For 12 crystals that contain titanium, band gaps were calculated with PBE+U using SIESTA and are tabulated below. Structures were relaxed beforehand with r2SCAN. The mean atomic mass requires no calculation, only the formula.

\begin{tabular}{lrrr}
\hline
crystal & structure & mean atomic mass (u) & band gap (eV) \\
\hline
Mg2TiSiO6 & R3 & 22.06 & 3.83 \\
NaTi2BiO6 & R3 & 42.37 & 2.88 \\
PbTiO3 & cubic perovskite & 60.61 & 1.94 \\
Ba3Ti2SnO9 & Cmmm & 51.36 & 2.59 \\
ZrTi3O8 & Immm & 30.23 & 2.24 \\
KScTi2O6 & Amm2 & 27.58 & 2.68 \\
SrTiAl2O6 & P4/mmm & 28.54 & 0.59 \\
ZrTi2Pb3O9 & Cmmm & 63.50 & 2.36 \\
SrCaTi2O6 & I-42m & 31.94 & 2.48 \\
NaTi2BiO6 & C2/m & 42.37 & 3.15 \\
SrCaTi2O6 & Cmmm & 31.94 & 2.35 \\
Sr2TiSnO6 & P4/mmm & 43.78 & 2.32 \\
\hline
\end{tabular}

At 3.83 eV, the band gap of Mg2TiSiO6 is the largest band gap in the table. At 0.59 eV, that of SrTiAl2O6 is the smallest band gap. Here the band gap says little about the mean atomic mass. The mean band gap is 1.94 eV among the 4 crystals that contain strontium and 2.71 eV among the others.